We calculated the density of states near the Fermi level, volume per atom and Fermi velocity of 8 crystals of space group Pmmm that contain tungsten using r2SCAN as implemented in the unnamed plane-wave code. The table below collects the values.

```json
[
  {"crystal": "NbW2Mo", "DOS within 0.2 eV of the Fermi level (states/eV per atom)": 0.4, "volume per atom (Å³)": 16.27, "mean Fermi velocity (×10⁵ m/s)": 7.918},
  {"crystal": "RhIrWMo", "DOS within 0.2 eV of the Fermi level (states/eV per atom)": 0.5, "volume per atom (Å³)": 14.68, "mean Fermi velocity (×10⁵ m/s)": 7.385},
  {"crystal": "HfPdWSi", "DOS within 0.2 eV of the Fermi level (states/eV per atom)": 0.5, "volume per atom (Å³)": 15.82, "mean Fermi velocity (×10⁵ m/s)": 3.454},
  {"crystal": "PtIrWMo", "DOS within 0.2 eV of the Fermi level (states/eV per atom)": 0.5, "volume per atom (Å³)": 14.98, "mean Fermi velocity (×10⁵ m/s)": 5.204},
  {"crystal": "NiIrW2", "DOS within 0.2 eV of the Fermi level (states/eV per atom)": 0.7, "volume per atom (Å³)": 14.08, "mean Fermi velocity (×10⁵ m/s)": 4.069},
  {"crystal": "IrRuWMo", "DOS within 0.2 eV of the Fermi level (states/eV per atom)": 0.7, "volume per atom (Å³)": 14.73, "mean Fermi velocity (×10⁵ m/s)": 6.293},
  {"crystal": "NiPtW2", "DOS within 0.2 eV of the Fermi level (states/eV per atom)": 0.7, "volume per atom (Å³)": 14.29, "mean Fermi velocity (×10⁵ m/s)": 3.769},
  {"crystal": "NiPdW2", "DOS within 0.2 eV of the Fermi level (states/eV per atom)": 0.9, "volume per atom (Å³)": 14.18, "mean Fermi velocity (×10⁵ m/s)": 3.584}
]
```

No crystal in the table exceeded the volume per atom of NbW2Mo, which came to 16.27 Å³, and none fell below the 14.08 Å³ of NiIrW2. Crystals with a larger volume per atom mostly had a lower density of states near the Fermi level. The tendency did not hold for IrRuWMo and RhIrWMo. Although IrRuWMo had the larger volume per atom, 14.73 Å³ against 14.68 Å³, its density of states near the Fermi level was higher (0.7 states/eV per atom against 0.5 states/eV per atom). The 3 crystals that contain nickel had a mean volume per atom of 14.18 Å³, the rest one of 15.30 Å³.